Here we compare 9 crystals of space group P-6m2 that contain silver. For each one the table gives the Debye temperature, elastic constant C11, volume per atom and Poisson's ratio. The values come from PET-OMat-S calculations in UPET 0.3.1.

\begin{tabular}{lrrrr}
\hline
crystal & elastic Debye temperature (K) & C11 (GPa) & volume per atom (Å³) & Poisson's ratio \\
\hline
TiAl2Ag & 422.13 & 166 & 16.643 & 0.281 \\
Co3Ag & 350.12 & 252 & 12.698 & 0.336 \\
Al2NiAg & 343.22 & 133 & 14.616 & 0.319 \\
Co2AgPd & 328.91 & 236 & 13.957 & 0.328 \\
Al2CuAg & 319.51 & 133 & 15.235 & 0.349 \\
In3Ni6Cu2Ag & 297.49 & 173 & 15.996 & 0.338 \\
AgSn3 & 146.41 & 71 & 25.328 & 0.388 \\
InAg9Sn2 & 143.55 & 89 & 19.819 & 0.419 \\
GaAg6Sn & 133.77 & 88 & 18.529 & 0.434 \\
\hline
\end{tabular}

The table shows a trend. The volume per atom is usually smaller in crystals whose elastic constant C11 is higher. An exception is In3Ni6Cu2Ag against Al2NiAg. Its elastic constant C11 is higher (173 GPa against 133 GPa), yet its volume per atom is larger (15.996 Å³ against 14.616 Å³). The 3 crystals that contain tin have a mean volume per atom of 21.225 Å³. The others have a mean of 14.857 Å³. Co3Ag shows the smallest volume per atom, 12.698 Å³. AgSn3 shows the largest, 25.328 Å³.